### Data brief on crystals of three elements: elastic constant C11, volume per atom and elastic constant C12

For 12 crystals of three elements, I give the elastic constant C11, volume per atom and elastic constant C12 below. These are calculated values, obtained with PET-MAD-S 1.6 as implemented in UPET.

| crystal | structure | C11 (GPa) | volume per atom (Å³) | C12 (GPa) |
|---|---|---|---|---|
| Ta2Nb3C5 | P-6m2 | 405.46 | 11.7 | 123 |
| CaSnO3 | cubic perovskite | 338.40 | 13.0 | 79 |
| Zr4AlN3 | P6_3/mmc | 312.12 | 14.3 | 90 |
| SrAgN | P4_2/mmc | 194.72 | 19.7 | 53 |
| ZnTlF3 | cubic perovskite | 122.34 | 14.0 | 61 |
| In5As2P3 | R3m | 103.85 | 26.8 | 43 |
| Zr2ZnPd | Heusler | 94.40 | 18.5 | 127 |
| InAgAu3 | P3m1 | 88.49 | 20.6 | 100 |
| Li3AgSe2 | R-3m | 66.30 | 17.7 | 38 |
| Ag5Cl4F | I4/mmm | 50.65 | 21.5 | 35 |
| LiMgHg | half-Heusler | 32.92 | 20.9 | 34 |
| Cs4SnS4 | P-43m | 29.03 | 38.4 | 8 |

I see a tendency for a larger volume per atom to go with a lower elastic constant C11. It is not without exceptions. Compare In5As2P3 with Li3AgSe2: In5As2P3 has the larger volume per atom (26.8 Å³ versus 17.7 Å³), but an elastic constant C11 (103.85 GPa) that is higher than that of Li3AgSe2 (66.30 GPa). The volume per atom is largest for Cs4SnS4 and smallest for Ta2Nb3C5, at 38.4 Å³ and 11.7 Å³ respectively.